We list 19 crystals that contain nickel in the table below. Each row shows the density of states near the Fermi level and mean nearest-neighbour distance of one crystal. These values were computed with LDA in VASP.

| crystal | structure | DOS within 0.2 eV of the Fermi level (states/eV per atom) | mean nearest-neighbour distance (Å) |
|---|---|---|---|
| CeZrNi4 | F-43m | 1.48 | 2.58 |
| Zr2Ni | I4/mcm | 0.98 | 2.65 |
| ZrNi5 | F-43m | 1.11 | 2.43 |
| Mg2Co3Ni3C2 | P4mm | 0.62 | 2.00 |
| Ni3Si | Cu3Au type | 0.52 | 2.43 |
| NiCu5 | C2/m | 0.40 | 2.47 |
| Co5NiPd2 | P3m1 | 1.01 | 2.43 |
| Al2Ni | C2/m | 0.41 | 2.45 |
| Ni3PtSi4 | R3 | 0.37 | 2.35 |
| Al2NiRu | P4/mmm | 0.24 | 2.51 |
| NiW2 | fluorite | 1.22 | 2.45 |
| Ni2Pt2Si3Ge | Pm | 0.26 | 2.33 |
| Mn3NiN | Pm-3m | 1.16 | 1.96 |
| Ni4AgAuSn4 | Pm | 0.36 | 2.55 |
| Co3Ni3Sb2 | P4mm | 0.86 | 2.55 |
| CoNi2Si6 | Immm | 0.14 | 2.29 |
| TiAl2Ni | P4/mmm | 0.50 | 2.53 |
| Fe2CoNiB4 | Pm | 0.56 | 1.94 |
| CoNiCu | P3m1 | 1.04 | 2.41 |

In this table, the density of states near the Fermi level and the mean nearest-neighbour distance show no clear relation. The mean density of states near the Fermi level is 1.19 states/eV per atom for the 3 crystals that contain zirconium. It is 0.60 states/eV per atom for all other crystals.